# Elemental crystals: density and volume per atom

This entry lists 7 elemental crystals together with their density and volume per atom, which I obtained from B3LYP calculations in the unnamed plane-wave code.

| crystal | structure | density (g/cm³) | volume per atom (Å³) |
|---|---|---|---|
| Si | diamond | 2.2 | 20.7 |
| Nb | bcc | 8.6 | 18.0 |
| B | Pm-3m | 2.7 | 6.7 |
| Hf | bcc | 13.1 | 22.6 |
| Mo | bcc | 10.0 | 15.9 |
| Al | fcc | 2.6 | 17.0 |
| Sb | Pm-3m | 6.6 | 30.5 |

In this set the density is lowest for Si (2.2 g/cm³) and highest for Hf (13.1 g/cm³). In this set the volume per atom does not follow the density in any clear way. Density equals mean atomic mass over volume per atom. In u and Å³ this ratio times 1.6605 is the density in g/cm³.